Computed ionisation energy and band gap for a set of films with (110) faces

Here we look at 11 films with (110) faces. For each of them the table gives the ionisation energy and band gap, calculated with PBE0@PBE in GPAW. Before these calculations, the structures had been relaxed with another method, r2SCAN.

| crystal | crystal structure | film | ionisation energy (eV) | band gap (eV) |
|---|---|---|---|---|
| Na2PtH6(110) | Fm-3m | 10.2 Å | 7.35 | 5.401 |
| AgGaS2(110) | I-42d | 12.0 Å | 7.21 | 3.503 |
| Li3ICl2(110) | I4/mmm | 11.0 Å | 7.44 | 6.482 |
| LaSO(110) | Cmce | 8.1 Å | 4.75 | 3.746 |
| Al3As2P(110) | – | 12 Å, P at the surface | 6.16 | 2.341 |
| ZnF2(110) | rutile | 13.6 Å | 10.67 | 6.452 |
| CdSe(110) | zinc blende | 6.5 Å | 6.59 | 2.978 |
| Cs2PtF6(110) | Fm-3m | 12.7 Å | 8.49 | 5.384 |
| ZnS(110) | zinc blende | 5.7 Å | 7.21 | 4.282 |
| HfSnS4(110) | Imma | 7.8 Å | 7.17 | 2.520 |
| Rb2Se(110) | antifluorite | 23.0 Å | 4.43 | 3.096 |

The band gap ranges from 2.341 eV for Al3As2P(110) to 6.482 eV for Li3ICl2(110). If we compare the band gap with the ionisation energy, we see a general tendency for a larger band gap to come with a higher ionisation energy. An exception is LaSO(110). Its band gap (3.746 eV) is larger than that of HfSnS4(110) (2.520 eV), while its ionisation energy (4.75 eV) is lower than that of HfSnS4(110) (7.17 eV). A further exception is Rb2Se(110) compared with Al3As2P(110): its band gap is larger (3.096 eV against 2.341 eV), yet its ionisation energy is lower (4.43 eV against 6.16 eV). Although Li3ICl2(110) and ZnF2(110) differ little in band gap (6.482 eV against 6.452 eV), their ionisation energies are clearly apart: 7.44 eV against 10.67 eV.